For 11 crystals of space group R3m, we report the minimum direct gap and effective hole mass as obtained from calculations with PBE, run in CP2K. The crystal structures used here had already been relaxed with LDA before these calculations were run. The mean atomic mass in the table is not a result of the calculations but follows directly from the chemical formula.

| crystal | minimum direct gap (eV) | hole mass (mₑ) | mean atomic mass (u) |
|---|---|---|---|
| Al2Ga3As2P3 | 1.3 | 0.23 | 50.6 |
| Al2AsP | 2.2 | 0.32 | 40.0 |
| Zn3Cd2Se2S3 | 1.2 | 0.33 | 67.5 |
| YSc2In2N5 | 1.1 | 0.41 | 47.8 |
| Hf2AgIrSn2 | 1.3 | 0.41 | 149.1 |
| MgZn4S5 | 2.4 | 0.45 | 44.6 |
| MgZn3CdS5 | 1.8 | 0.55 | 49.3 |
| Si4SnC5 | 2.8 | 0.61 | 29.1 |
| Y3GaInN5 | 1.5 | 0.66 | 52.1 |
| TiSi3O8 | 4.4 | 1.45 | 21.7 |
| ScZnAlO4 | 3.4 | 1.72 | 28.8 |

A larger minimum direct gap mostly goes together with a lower mean atomic mass in this set, with some exceptions. Set against YSc2In2N5, Y3GaInN5 breaks the pattern: with 1.5 eV its minimum direct gap is larger than the 1.1 eV of YSc2In2N5, but with 52.1 u its mean atomic mass is higher than the 47.8 u of YSc2In2N5. Among the crystals listed, the largest minimum direct gap belongs to TiSi3O8 (4.4 eV) and the smallest minimum direct gap to YSc2In2N5 (1.1 eV).